Table of lattice parameter b, lattice parameter c and density for crystals of space group P2/m that contain carbon

Listed here are 6 crystals of space group P2/m that contain carbon together with their lattice parameter b, lattice parameter c and density, which were obtained from PBE calculations in SIESTA.

| crystal | b (Å) | c (Å) | density (g/cm³) |
|---|---|---|---|
| Hf3Ti3CN5 | 3.152 | 7.6921 | 9.61 |
| Zr3Hf3CN5 | 3.249 | 7.9472 | 10.15 |
| Hf3Nb3CN5 | 3.184 | 7.7955 | 10.80 |
| Hf3Mo3CN5 | 3.161 | 7.7774 | 11.19 |
| ZrHf2C3 | 3.306 | 8.1001 | 10.49 |
| Ta6CN5 | 3.148 | 7.7018 | 14.71 |

At the upper end of the range of lattice parameter b lies ZrHf2C3 with 3.306 Å, and at the lower end Ta6CN5 with 3.148 Å. Moving to entries with a larger lattice parameter c, one usually finds that the lattice parameter b is larger as well. This does not hold for Ta6CN5 compared with Hf3Ti3CN5. With a larger lattice parameter c, 7.7018 Å versus 7.6921 Å, Ta6CN5 nonetheless has a smaller lattice parameter b, 3.148 Å versus 3.152 Å.